The table below lists the net spin moment per atom and band gap of 11 crystals of space group R-3 that contain oxygen, calculated with PBE in Quantum ESPRESSO. The crystal structures were relaxed beforehand with PBEsol. The mean atomic mass is derived from the formula alone and is included for reference.

```
crystal     net moment per atom (μB)  band gap (eV)  mean atomic mass (u)
MgMnO3                         0.000            1.9                 25.45
Sc2AlFeO6                      0.500            1.0                 26.87
Ti2AlFeO6                      0.300            0.4                 27.46
CaMnO3                         0.000            1.7                 28.60
TiMnO3                         0.000            1.2                 30.16
ZrMnO3                         0.000            2.0                 38.83
La2AlFeO6                      0.500            0.3                 45.66
AlFeBi2O6                      0.500            0.8                 59.68
BaNi2Bi2O8                     0.127            0.0                 61.59
AlRuBi2O6                      0.099            0.0                 64.20
Ba2LaIrO6                      0.199            0.0                 70.18
```

The 4 crystals that contain manganese have a mean band gap of 1.7 eV, compared with 0.4 eV for the rest. As a rule, though not in every case, the mean atomic mass is lower where the band gap is larger. The tendency does not hold for ZrMnO3 and Sc2AlFeO6. The band gap is 2.0 eV for ZrMnO3 and 1.0 eV for Sc2AlFeO6, while the mean atomic mass is 38.83 u and 26.87 u respectively, so the mean atomic mass of ZrMnO3 is higher. The comparison of TiMnO3 with Ti2AlFeO6 also runs counter to the trend. With 1.2 eV, TiMnO3 has the larger band gap (the value for Ti2AlFeO6 is 0.4 eV), but its mean atomic mass of 30.16 u is higher than the 27.46 u obtained for Ti2AlFeO6.

The band gaps from PBE should be read as typically smaller than the measured ones.